## Computed formation energy and Fermi velocity for crystals of space group R-3m

I calculated the formation energy and Fermi velocity of 13 crystals of space group R-3m with r2SCAN, running VASP, and set out the values in the table below. The mean atomic mass in the table is not a result of the calculations. It follows directly from the chemical formula.

| crystal | formation energy (eV/atom) | mean Fermi velocity (×10⁵ m/s) | mean atomic mass (u) |
|---|---|---|---|
| GaIr | −0.299 | 6.6 | 131 |
| HfTaSi2 | −0.335 | 4.9 | 104 |
| FePd | −0.033 | 3.9 | 81 |
| TiMo3 | −0.099 | 5.6 | 84 |
| Al2TeS | −0.309 | 7.4 | 53 |
| Mo2SiC | −0.060 | 4.2 | 58 |
| In2TeN | 0.198 | 8.0 | 93 |
| RuMoN2 | 0.232 | 4.4 | 56 |
| GaBi | 0.292 | 11.8 | 139 |
| MoGeO2 | −1.313 | 6.5 | 50 |
| NbWSi2 | 0.192 | 5.0 | 83 |
| ZrTiN2 | −1.935 | 6.7 | 42 |
| ZrHfN2 | −2.003 | 8.3 | 74 |

No crystal in the table exceeds GaBi in Fermi velocity (11.8 ×10⁵ m/s), and none falls below FePd (3.9 ×10⁵ m/s). I can see no clear relation between Fermi velocity and mean atomic mass in this table.